## Point defects in crystals that contain zirconium and their distance to the site's neighbours, change in volume per atom and density of states near the Fermi level

We calculated the distance to the site's neighbours, change in volume per atom and density of states near the Fermi level of 12 point defects in crystals that contain zirconium with r2SCAN. The runs were done in VASP. The table shows the results.

| crystal | crystal structure | defect | mean distance to neighbours (Å) | change in volume (%) | DOS within 0.4 eV of the Fermi level (states/eV per atom) |
|---|---|---|---|---|---|
| ZrAl3 | I4/mmm | 12.5% Y | 2.95 | 1.5 | 0.24 |
| ZrPtSi2 | Pmn2_1 | 25% As | 2.91 | 9.4 | 0.46 |
| Zr2InN | P6_3/mmc | 25% P | 2.50 | 5.3 | 0.41 |
| ZrHf3C2N2 | Pmm2 | 25% O | 2.38 | 0.3 | 0.21 |
| Zr2HfCN2 | P3m1 | H-doped, cell of 24 atoms | 2.35 | 0.0 | 0.28 |
| Zr5Ga2C3 | R-3m | Ta-doped, cell of 30 atoms | 2.32 | -1.3 | 0.29 |
| ZrN | rock salt | B-doped, cell of 32 atoms | 2.30 | 1.2 | 0.31 |
| ZrC | rock salt | Ta-doped, cell of 32 atoms | 2.29 | -1.1 | 0.15 |
| Zr2Ti2C3N | R3m | 25% Nb | 2.25 | 1.0 | 0.23 |
| ZrHfN2 | Pmma | 25% W | 2.23 | -2.0 | 0.32 |
| ZrTi4N5 | Immm | 20% O | 2.21 | 0.2 | 0.48 |
| ZrNb3Si2C6 | P3m1 | 16.7% N | 1.78 | -1.8 | 0.39 |

- The density of states near the Fermi level is highest for ZrTi4N5 with 20% O (0.48 states/eV per atom) and lowest for Ta-doped ZrC (0.15 states/eV per atom).
- No clear tendency connects the density of states near the Fermi level with the distance to the site's neighbours in these crystals.
- The 6 crystals that contain carbon have a mean density of states near the Fermi level of 0.26 states/eV per atom. The others have a mean of 0.37 states/eV per atom.